**Calculated Poisson's ratio, transverse speed of sound and elastic constant C44 for crystals of space group P3m1**

We calculated the Poisson's ratio, transverse speed of sound and elastic constant C44 of 11 crystals of space group P3m1 with PET-OMAD-S, using UPET. The results are shown in the table below.

```
crystal     Poisson's ratio  transverse speed of sound (km/s)  C44 (GPa)
Hf2TaC2N               0.24                              3.47        196
ZrTi2W3N6              0.24                              4.17        222
Ga2BAs3                0.26                              2.95         41
AlGa3P4                0.27                              3.43         36
MgSiN2                 0.27                              5.26         65
Ga3SbP2                0.27                              2.72         33
Zn2SeS                 0.30                              2.55         26
InAlN2                 0.31                              3.60         59
AlIn3N4                0.33                              3.00         48
Cd4TeSe2S              0.36                              1.64         13
GaIn4As3N8             0.40                              2.03         31
```

There is a tendency in the table: where the Poisson's ratio is higher, the elastic constant C44 is usually lower. It is a tendency, not a strict law, so some crystals may not follow it. InAlN2 does not follow this pattern. Its Poisson's ratio of 0.31 is higher than the 0.27 of AlGa3P4, yet its elastic constant C44, 59 GPa, is higher than that of AlGa3P4 (36 GPa). The 3 crystals that contain indium have a mean Poisson's ratio of 0.35, while the rest have a mean of 0.28.

One point to remember is that some of these crystals exist only on paper. Calculations of this kind do not show whether they can all be made.